This table holds calculated values for 8 crystals that contain iron. It gives their density and maximum atomic spin moment. WC in GPAW 26.7.0 was used.

```
crystal             density (g/cm³)  max. spin moment of an atom (μB)
FeAg (P4/mmm)                 9.473                               2.7
Fe2CoGe (F-43m)               8.921                               2.6
Fe6SiPb (R-3m)                9.614                               2.4
FeF2 (rutile)                 4.374                               3.5
Fe6SiGeB (P-6)                7.600                               2.2
Fe4Co2SiGe (P-4m2)            8.317                               2.6
LiFeH4 (Cmmm)                 2.524                               1.7
Fe3Ge (Cu3Au type)            8.536                               2.1
```

The maximum atomic spin moment is largest for FeF2 (3.5 μB) and smallest for LiFeH4 (1.7 μB). No clear tendency connects the maximum atomic spin moment with the density in these crystals.